We calculate the density, density of states near the Fermi level and mean nearest-neighbour distance of 16 crystals of three elements with LDA, using GPAW 26.7.0, and collect the results in the table below. The column with the mean atomic mass follows from the formula and does not depend on the calculations.

```
crystal      structure  density (g/cm³)  mean atomic mass (u)  DOS within 0.2 eV of the Fermi level (states/eV per atom)  mean nearest-neighbour distance (Å)
GeSnPb2          P-4m2             7.53                151.44                                                       0.19                                2.760
InAuSb2           P3m1             7.69                138.83                                                       0.52                                2.665
WAsI             P-6m2            10.46                128.55                                                       0.74                                2.652
Ba2FeI6          Fm-3m             6.17                121.32                                                       0.83                                2.819
BaHg2P2          P-3m1             8.20                120.09                                                       0.07                                2.714
InAuSe2           P3m1             7.30                117.43                                                       0.19                                2.557
HfTaSi2         P4/mmm            10.06                103.90                                                       0.53                                2.576
Cu3AuAs2         P-4m2            10.10                 89.58                                                       0.34                                2.456
CaRu2As2        I4/mmm             7.53                 78.41                                                       0.30                                2.555
Ge5PbC2           P3m1             6.30                 74.30                                                       0.34                                2.192
Cu2AsBr            R3m             6.10                 70.48                                                       0.35                                2.302
NbMoS4           P-6m2             5.01                 52.85                                                       0.42                                2.410
Mg2ZnCu3          R-3m             6.14                 50.77                                                       0.37                                2.565
LiGaGe    half-Heusler             4.84                 49.76                                                       0.03                                2.552
Sr2CuO3           Immm             5.76                 47.80                                                       0.11                                2.099
MgCo2Si        Heusler             6.48                 42.56                                                       0.51                                2.420
```

You can see a tendency for the mean nearest-neighbour distance to be larger where the mean atomic mass is higher. The tendency breaks for Cu3AuAs2 and Mg2ZnCu3. With 89.58 u against 50.77 u, the mean atomic mass of Cu3AuAs2 is higher, yet its mean nearest-neighbour distance (2.456 Å) is smaller than that of Mg2ZnCu3 (2.565 Å). The mean nearest-neighbour distance ranges from 2.099 Å for Sr2CuO3 up to 2.819 Å for Ba2FeI6.